## Comparing formation energy and volume per atom among crystals that contain silicon

Using the unnamed code with PBE, the formation energy and volume per atom were calculated for 7 crystals that contain silicon, and the results are gathered in the table.

| crystal | structure | formation energy (eV/atom) | volume per atom (Å³) |
|---|---|---|---|
| BaSi2 | CdI2 type | −0.369 | 25.56 |
| Zn2Cd2SiGeS8 | C2/m | −0.447 | 20.38 |
| Ta2Si3Ge | F222 | 0.210 | 16.57 |
| Ni4RuSi10 | Immm | −0.380 | 13.71 |
| Si4PbC5 | R3m | 0.250 | 11.96 |
| ZrSi4C5 | R3m | −0.124 | 11.61 |
| SiGeSn2O8 | Cmm2 | −1.774 | 10.64 |

The formation energy spans from −1.774 eV/atom for SiGeSn2O8 up to 0.250 eV/atom for Si4PbC5. We find no consistent pattern linking the volume per atom to the formation energy in this table. Because PBE usually overestimates volumes slightly, the densities it gives are usually slightly too low.